The table below lists the minimum direct gap and minimum optical phonon frequency of 8 crystals of two elements, all calculated with AM05 in VASP 6.6.1.

| crystal | structure | minimum direct gap (eV) | min. optical phonon at Γ (cm⁻¹) |
|---|---|---|---|
| Mg2C | antifluorite | 1.5 | 375.5 |
| SiO2 | Pa-3 | 4.5 | 320.6 |
| Si7Ge | Pmm2 | 0.6 | 104.3 |
| Si2Ge | Imm2 | 1.0 | 99.3 |
| Si5Ge3 | Cmm2 | 0.3 | 86.7 |
| Si5Ge3 | Pmm2 | 0.5 | 79.7 |
| BaS2 | C2/c | 1.6 | 66.6 |
| InBr | Cmcm | 1.2 | 18.4 |

Mg2C has the highest minimum optical phonon frequency here, 375.5 cm⁻¹, while InBr has the lowest minimum optical phonon frequency, 18.4 cm⁻¹. Knowing the minimum direct gap of a crystal here tells us little about its minimum optical phonon frequency.